### Work function and density of states near the Fermi level in films with (010) faces

The table lists the work function and density of states near the Fermi level of 14 films with (010) faces, calculated with PBE in GPAW.

| crystal | crystal structure | film | work function (eV) | DOS within 0.2 eV of the Fermi level (states/eV per atom) |
|---|---|---|---|---|
| TiMoP2(010) | Imm2 | 6.6 Å | 4.4 | 0.752 |
| ScCoSi(010) | Pnma | 6.0 Å | 4.0 | 0.714 |
| VNi2(010) | Immm | 8.9 Å | 4.5 | 1.331 |
| ZrHfH4(010) | C2/m | 5.3 Å | 2.7 | 0.333 |
| ScNbSi2(010) | Pmc2_1 | 5.2 Å | 4.0 | 0.955 |
| GeSn(010) | Fmmm | 10.9 Å | 4.2 | 0.510 |
| WMo(010) | Cmmm | 4.5 Å | 4.5 | 1.053 |
| Nb2WCN2(010) | Amm2 | 13.3 Å | 3.8 | 0.351 |
| Ta2VCN2(010) | Amm2 | 4.5 Å | 4.0 | 0.836 |
| ZnGa4PtSi4(010) | – | 12 Å, Si at the surface | 4.5 | 0.386 |
| Ta3W5Mo2(010) | – | 12 Å, Mo at the surface | 4.5 | 0.683 |
| ZrNi(010) | – | 10 Å, Zr at the surface | 3.6 | 0.910 |
| TaVP2(010) | Imm2 | 6.6 Å | 4.8 | 0.626 |
| Sc2Nb2AgAu(010) | Cm | 7.6 Å | 3.6 | 0.943 |

VNi2(010) has the highest density of states near the Fermi level in the table (1.331 states/eV per atom), and ZrHfH4(010) the lowest density of states near the Fermi level (0.333 states/eV per atom). In this set, work function and density of states near the Fermi level do not appear to be related in any clear way.